# Crystals of space group I4mm: band gaps

Using VASP with G0W0@PBE, the band gaps of 9 crystals of space group I4mm were calculated, and they are listed in the following table. The calculations used crystal structures that had been relaxed beforehand with PBE. The mean atomic mass in the table is not a calculated result but follows directly from the formula.

| crystal | mean atomic mass (u) | band gap (eV) |
|---|---|---|
| BaCaTi2O6 | 36.9 | 3.808 |
| BaTi2PbO6 | 53.6 | 3.675 |
| SrTi2PbO6 | 48.7 | 3.517 |
| BaLaGaO4 | 58.6 | 4.866 |
| CaYGaO4 | 37.5 | 5.497 |
| Ti2GePbO6 | 47.2 | 2.806 |
| ScBiTeO2 | 82.7 | 1.310 |
| ZrTiPb2O6 | 64.9 | 2.909 |
| ScBiSeO2 | 73.0 | 2.025 |

The band gap ranges from 1.310 eV for ScBiTeO2 to 5.497 eV for CaYGaO4. As a tendency, the band gap decreases as the mean atomic mass increases, so crystals with a higher mean atomic mass mostly show a smaller band gap. The tendency does not hold for BaLaGaO4 and Ti2GePbO6. Although the mean atomic mass of BaLaGaO4 is higher (58.6 u against 47.2 u), its band gap is larger (4.866 eV against 2.806 eV). A similar mean atomic mass does not mean a similar band gap here: BaCaTi2O6 and CaYGaO4 have 36.9 u and 37.5 u, but 3.808 eV and 5.497 eV.